A table of crystals of four elements: density, shear modulus and elastic constant C33

The table below lists the density, shear modulus and elastic constant C33 of 7 crystals of four elements, all calculated with PET-OMAD-S in UPET.

\begin{tabular}{lrrrr}
\hline
crystal & structure & density (g/cm³) & shear modulus (GPa) & C33 (GPa) \\
\hline
VWCN & R3m & 11.374 & 146 & 503 \\
Zr4AlCdC2 & P-6m2 & 6.311 & 57 & 170 \\
Ga6SbAs2P3 & P3m1 & 4.873 & 36 & 143 \\
AlIn5As3P3 & P3m1 & 4.909 & 29 & 114 \\
KLaAsCl & R3m & 3.863 & 13 & 39 \\
Li2CdSiTe4 & I-4 & 4.563 & 11 & 37 \\
NaGaSnS4 & I-4 & 3.141 & 7 & 20 \\
\hline
\end{tabular}

The order by elastic constant C33 and the order by shear modulus match perfectly here. Of all the crystals here, VWCN has the highest elastic constant C33, at 503 GPa, and NaGaSnS4 the lowest elastic constant C33, at 20 GPa.

Not all of these crystals have necessarily been made, and calculations like these cannot show whether they can be. Some exist only in theory.